Table of minimum direct gap and formation energy for crystals that contain hafnium

Calculations with PBEsol in SIESTA give the minimum direct gap and formation energy listed below for 11 crystals that contain hafnium.

| crystal | structure | minimum direct gap (eV) | formation energy (eV/atom) |
|---|---|---|---|
| Ba2Hf7O16 | R-3 | 4.28 | −3.61 |
| Ba2HfTiO6 | Pmm2 | 2.64 | −3.47 |
| NaScHf2O6 | I-42m | 3.23 | −3.28 |
| HfSi2O6 | C222 | 5.25 | −2.89 |
| LiHf2BiO6 | R3 | 2.90 | −2.81 |
| HfPbO3 | cubic perovskite | 2.37 | −2.66 |
| HfGe3O8 | C2/m | 1.53 | −2.18 |
| HfGe2SnO8 | I-4 | 2.31 | −2.17 |
| Hf2SiN4 | I-42d | 1.54 | −1.75 |
| ZrHfS4 | Cmmm | 0.18 | −1.54 |
| Hf3SnS8 | I-42m | 1.12 | −1.32 |

The minimum direct gap is largest for HfSi2O6, at 5.25 eV, and smallest for ZrHfS4, at 0.18 eV. The table shows a tendency for the formation energy to be lower in crystals whose minimum direct gap is larger. An exception is found in HfSi2O6 and Ba2HfTiO6: although the minimum direct gap of HfSi2O6 is larger (5.25 eV against 2.64 eV), its formation energy is higher than that of Ba2HfTiO6 (−2.89 eV/atom against −3.47 eV/atom). For the 8 crystals that contain oxygen, the minimum direct gap averages 3.06 eV. The other crystals average 0.95 eV.